# Computed defect formation energy and maximum gap near the Fermi level for point defects in crystals that contain silicon

We used GPAW with r2SCAN to calculate the defect formation energy and maximum gap near the Fermi level of 9 point defects in crystals that contain silicon. The table shows the values.

| crystal | crystal structure | defect | defect formation energy (eV) | max. gap near the Fermi level (eV) |
|---|---|---|---|---|
| Si6GeC5 | P31m | Si-on-C antisite (site 2 of 2), cell of 36 atoms | 2.3 | 1.578 |
| Zr3Si3N8 | R3 | N vacancy (next to 1 Si), cell of 27 atoms | 3.4 | 1.277 |
| SiO2 | P4_2/mnm | H interstitial, cell of 25 atoms | 6.8 | 6.591 |
| MgSiN2 | Pna2_1 | Si-on-Mg antisite, cell of 32 atoms | 4.8 | 2.584 |
| SiP | – | Si-on-P antisite (site 3 of 3), sheet, cell of 36 atoms | 2.2 | 0.857 |
| Mg2TiSiO6 | R3 | Ti vacancy, cell of 39 atoms | 15.1 | 2.261 |
| SiGe | Imm2 | Si-on-Ge antisite (next to 3 Ge and 1 Si), cell of 32 atoms | 0.0 | 0.695 |
| Zn4Si3GeN8 | P1 | Si vacancy (site 2 of 3), cell of 31 atoms | 10.8 | 1.785 |
| Si5PbC6 | Pm | Si-on-C antisite (site 3 of 6), cell of 24 atoms | 4.1 | 0.398 |

The Ti vacancy in Mg2TiSiO6 has the highest defect formation energy, at 15.1 eV, and the Si-on-Ge antisite in SiGe the lowest, at 0.0 eV. There is a tendency for the defect formation energy to increase with the maximum gap near the Fermi level. Compare the Si-on-C antisite in Si6GeC5 and the Si-on-C antisite in Si5PbC6. The maximum gap near the Fermi level is 1.578 eV for the Si-on-C antisite in Si6GeC5 and 0.398 eV for the Si-on-C antisite in Si5PbC6. The defect formation energy of the Si-on-C antisite in Si6GeC5, 2.3 eV, is nevertheless lower than that of the Si-on-C antisite in Si5PbC6, 4.1 eV.